The table lists the maximum atomic spin moments of 17 crystals of space group C2/m, which we calculate with WC in FLEUR. All structures have already been relaxed with PBEsol, and we use them as they are. The formula alone gives the mean atomic mass, so this column is not a calculated result.

| crystal | max. spin moment of an atom (μB) | mean atomic mass (u) |
|---|---|---|
| FePd3 | 3.13 | 93.78 |
| Ni8Pd3Pt | 0.77 | 81.99 |
| FeCo2Ni3 | 2.65 | 58.30 |
| LiNiO2 | 0.73 | 24.41 |
| Sr2NbRuO6 | 0.60 | 46.52 |
| MnFeCo2 | 2.39 | 57.16 |
| NbV3O8 | 1.15 | 31.14 |
| Co3Pd | 1.77 | 70.80 |
| Ti3Cr2N5 | 1.96 | 31.76 |
| CrPtO2 | 2.37 | 69.77 |
| MnCuO2 | 3.48 | 37.62 |
| NiCu | 0.20 | 61.12 |
| Co5Si3Ge2 | 0.55 | 52.42 |
| CoNi5 | 1.74 | 58.73 |
| Fe3Ni8Pt | 2.90 | 69.35 |
| CrPdO2 | 2.34 | 47.60 |
| Au4Mo | 1.23 | 176.77 |

For these crystals, the mean atomic mass tells us little about the maximum atomic spin moment: the two show no clear relation. NiCu gives the smallest maximum atomic spin moment we find in this table, 0.20 μB, while MnCuO2 gives the largest maximum atomic spin moment, 3.48 μB.